Using VASP with PBE+D3(BJ), maximum gap near the Fermi level and maximum atomic spin moment were computed for 6 point defects in crystals that contain sulfur, and these values make up the table below. Structural relaxation was not part of these runs: it had been done before with r2SCAN.

| crystal | crystal structure | defect | max. gap near the Fermi level (eV) | max. spin moment of an atom (μB) |
|---|---|---|---|---|
| CsCSN | Pnma | 12.5% Sb | 2.60 | 0.304 |
| MgCdS2 | P3m1 | As-doped, cell of 36 atoms | 1.36 | 0.244 |
| MgS | rock salt | Mg vacancy, cell of 53 atoms | 2.85 | 0.002 |
| NaS | P6_3/mmc | S-on-Na antisite (site 2 of 2), cell of 32 atoms | 0.87 | 0.187 |
| LiHS | Pmc2_1 | Sb-doped, cell of 24 atoms | 1.96 | 0.308 |
| MgZnCd2TeS3 | Pm | Tl-doped, cell of 32 atoms | 0.49 | 0.176 |

Plotted against each other, maximum gap near the Fermi level and maximum atomic spin moment would show no clear trend in this table.